### Calculated effective hole mass and effective electron mass for single layers

All values in the table come from vdW-DF-C09 calculations in SIESTA 5.4.2, and they cover the effective hole mass and effective electron mass of 6 single layers.

```
crystal  hole mass (mₑ)  electron mass (mₑ)
In4SeS3             4.3                0.23
InS                 4.4                0.24
MoSeS               0.7                0.63
In2SbI              0.2                0.67
TiSeS               0.4                0.83
CrClO               0.6                0.89
```

CrClO has the largest effective electron mass in the table, at 0.89 mₑ, and In4SeS3 the smallest, at 0.23 mₑ. On the whole, the effective hole mass falls as the effective electron mass rises in this table. Compare CrClO with In2SbI. The effective electron mass of CrClO is larger (0.89 mₑ against 0.67 mₑ), and still its effective hole mass of 0.6 mₑ is larger than that of In2SbI, which is 0.2 mₑ.